## Computed minimum direct gap and mean nearest-neighbour distance of crystals that contain titanium

The minimum direct gap and mean nearest-neighbour distance of 11 crystals that contain titanium were determined by LDA calculations in CP2K and are presented below. Unlike the other columns, the mean atomic mass is determined by the formula alone and not by the calculations.

```
crystal    structure  minimum direct gap (eV)  mean nearest-neighbour distance (Å)  mean atomic mass (u)
MgTiO3          Imma                      1.9                               1.9448                  24.0
Cs4TiSe4       P-43m                      2.1                               2.8943                  99.5
Rb4TiSe4       P-43m                      2.2                               2.8164                  78.4
ZrTiO4          Cmmm                      2.2                               1.9677                  33.8
ZrTiGe2O6       I4mm                      2.4                               1.9362                  38.0
MgTiO3          Pnma                      2.5                               1.9531                  24.0
ZrTiPb2O6       I4mm                      2.5                               2.0285                  64.9
KLaTiO4       P4/nmm                      2.5                               2.0985                  41.4
ZrTiO4          C2/m                      3.0                               1.9365                  33.8
Zr3TiO8        P-43m                      3.4                               1.9817                  37.5
TiO2          P3_221                      3.5                               1.7921                  26.6
```

Crystals with a higher mean atomic mass tend to have a larger mean nearest-neighbour distance. One departure from the trend concerns ZrTiGe2O6 and MgTiO3 (Pnma): the mean atomic mass of ZrTiGe2O6 is higher (38.0 u versus 24.0 u), yet its mean nearest-neighbour distance (1.9362 Å) is smaller than that of MgTiO3 (Pnma) (1.9531 Å). The largest mean nearest-neighbour distance in the table, 2.8943 Å, belongs to Cs4TiSe4, and the smallest, 1.7921 Å, to TiO2.